**Table: minimum direct gaps of crystals that contain oxygen**

For 10 crystals that contain oxygen, the minimum direct gaps were calculated with LDA using GPAW 26.7.0. The results are tabulated below. The calculations started from structures already relaxed with r2SCAN. Mean atomic mass was not a result of the runs. It was worked out from each formula.

```
crystal	structure	minimum direct gap (eV)	mean atomic mass (u)
CaCu2O4	I4_1/a	0.66	33.02
Na3In2CoO6	C2/m	1.10	37.79
CuBiO2	P2_1/m	1.25	76.13
Sr2ScTaO6	P4/mmm	1.38	49.71
LiInO2	R-3m	1.85	38.44
BaSrHfTiO6	P4/mmm	2.00	54.73
ScVO4	I4_1/a	2.35	26.65
NaTi2BiO6	R3	2.71	42.37
AlGa2InO6	R3	2.85	37.72
LaLuScAlO6	R3	3.74	48.18
```

No clear tendency linked the mean atomic mass to the minimum direct gap among these crystals. Of the crystals in the table, LaLuScAlO6 had the largest minimum direct gap (3.74 eV) and CaCu2O4 the smallest minimum direct gap (0.66 eV).